Calculated values only: mean nearest-neighbour distance and lattice parameter c of 9 crystals of space group Pm that contain ruthenium, obtained with GPAW 26.7.0 at the r2SCAN level. The mean atomic mass is not a calculated result. It follows directly from the formula.

```
crystal      mean nearest-neighbour distance (Å)  mean atomic mass (u)  c (Å)
Ni2PtRuSi4                                  2.34                 65.73   6.14
CoPt2RuSi4                                  2.35                 82.81   6.14
HfNiRu2Si4                                  2.36                 68.96   6.21
NiPtRu2Si4                                  2.38                 71.03   6.24
Pt2Ru2Si3Ge                                 2.43                 93.65   6.40
Al3Cu4Ru3                                   2.50                 63.83   6.55
Ti3TaNbRu5                                  2.67                 92.28   6.96
Al2RhRu                                     2.57                 64.49   7.31
Al4NiCuRhRu                                 2.53                 54.27   8.34
```

Averaged over the 5 crystals that contain silicon, the lattice parameter c is 6.23 Å, against 7.29 Å for the rest. Broadly, where the lattice parameter c is larger, the mean nearest-neighbour distance is larger too. Not every pair fits. Al4NiCuRhRu has 8.34 Å for the lattice parameter c and Ti3TaNbRu5 has 6.96 Å, but the mean nearest-neighbour distance of Al4NiCuRhRu (2.53 Å) is smaller than that of Ti3TaNbRu5 (2.67 Å).